# Density, volume per atom, band gap and formation energy: crystals of space group R3c that contain oxygen

Here are 7 crystals of space group R3c that contain oxygen. The density, volume per atom, band gap and formation energy in each row come from r2SCAN calculations run in VASP.

```
crystal	density (g/cm³)	volume per atom (Å³)	band gap (eV)	formation energy (eV/atom)
MgHfO3	7.407	11.244	5.98	-3.5438
MgZrO3	4.736	11.467	5.28	-3.4487
ZrNiO3	5.830	11.275	2.70	-2.6933
ScBiO3	7.261	13.811	3.55	-2.5801
TiRuO3	6.367	10.272	0.64	-2.2668
ZnSnO3	6.845	11.260	1.96	-1.8081
ZnGeO3	6.484	9.528	2.38	-1.7305
```

The formation energy ranges from -3.5438 eV/atom for MgHfO3 up to -1.7305 eV/atom for ZnGeO3. Crystals with a higher formation energy mostly have a smaller band gap. ZnGeO3 and TiRuO3 go against this. ZnGeO3 has the higher formation energy, -1.7305 eV/atom to -2.2668 eV/atom, while its band gap of 2.38 eV is larger than the 0.64 eV of TiRuO3.